UPET calculations at the PET-OMat-S level gave the defect formation energy and maximum shift of a host atom of the 10 point defects in crystals that contain hydrogen listed here.

```
crystal,crystal structure,defect,defect formation energy (eV),max. shift of a host atom (Å)
ZrHfH4,C2/m,"N interstitial, cell of 25 atoms",-0.669,0.155
Mn2HN,R-3m,"N vacancy, cell of 27 atoms",0.370,0.051
TiH,rock salt,"Ti vacancy, cell of 53 atoms",0.519,0.112
HfH2,I4/mmm,"H vacancy, cell of 23 atoms",0.721,0.036
HC2N3,Cmc2_1,"H vacancy, cell of 47 atoms",1.819,0.235
LiScCoH5,P4/nmm,"Co-on-Li antisite, cell of 32 atoms",2.594,0.478
Ca3SnH2,Cmcm,"Ca vacancy (4-fold site), cell of 23 atoms",2.763,0.210
CaMg3H8,Immm,"Mg vacancy (site 2 of 2), cell of 23 atoms",2.921,0.845
CaMgH4,P2_1/m,"Ca vacancy, cell of 23 atoms",3.243,1.923
RbMgH3,cubic perovskite,"Mg interstitial, cell of 41 atoms",4.451,1.213
```

Where the maximum shift of a host atom is larger, the defect formation energy is mostly higher as well. Compare the N interstitial in ZrHfH4 and the H vacancy in HfH2: the maximum shift of a host atom is 0.155 Å against 0.036 Å, the defect formation energy −0.669 eV against 0.721 eV, so the N interstitial in ZrHfH4 combines a larger maximum shift of a host atom with a defect formation energy that is lower. The maximum shift of a host atom is largest for the Ca vacancy in CaMgH4 (1.923 Å) and smallest for the H vacancy in HfH2 (0.036 Å). The pure elements serve as the reservoir for exchanged atoms, and every defect is neutral.